Table of change in volume per atom, distance to the site's neighbours and substitution energy for sulfur-doped crystals

For 10 sulfur-doped crystals, the change in volume per atom, distance to the site's neighbours and substitution energy were calculated with PET-OMAD-S, using UPET, and are summarised in the table.

```
crystal      crystal structure                     defect  change in volume (%)  mean distance to neighbours (Å)  substitution energy (eV)
Ca2AsCl                   P3m1  S-doped, cell of 36 atoms                  −0.3                           2.7482                      1.18
MgZrSb2                   R-3m  S-doped, cell of 28 atoms                  −2.4                           2.7123                     −1.84
InSb               zinc blende  S-doped, cell of 32 atoms                  −1.3                           2.6951                     −0.62
ZnSnAs2                  I-42d  S-doped, cell of 32 atoms                  −0.3                           2.5342                     −0.43
Al2Ga2BiAs3                 Pm  S-doped, cell of 32 atoms                  −0.2                           2.5200                     −0.36
Zn3Sn2PbP6               P-4m2  S-doped, cell of 24 atoms                   0.7                           2.5151                     −0.34
Al4AsP3                    R3m  S-doped, cell of 32 atoms                  −1.0                           2.4375                     −1.01
Hf2Ti2CN3               P4/mmm  S-doped, cell of 32 atoms                   2.9                           2.4029                      0.03
Ga4PN3                   P-43m  S-doped, cell of 32 atoms                   3.5                           2.3671                     −0.52
ReB2                  P6_3/mmc  S-doped, cell of 24 atoms                   3.2                           2.0196                      3.06
```

Of the crystals listed, S-doped Ga4PN3 has the largest change in volume per atom, at 3.5 %, and S-doped MgZrSb2 the smallest, at −2.4 %. Crystals with a larger change in volume per atom tend to have a smaller distance to the site's neighbours, though not without exceptions. An exception is seen for S-doped Ca2AsCl and S-doped InSb: S-doped Ca2AsCl has the larger change in volume per atom of the two (−0.3 % against −1.3 %), yet its distance to the site's neighbours is larger (2.7482 Å against 2.6951 Å). A further exception is found for S-doped Al2Ga2BiAs3 and S-doped Al4AsP3: S-doped Al2Ga2BiAs3 has the larger change in volume per atom (−0.2 % against −1.0 %), yet its distance to the site's neighbours is larger (2.5200 Å against 2.4375 Å). Defect energies are given for neutral defects, with atoms exchanged with the pure elements.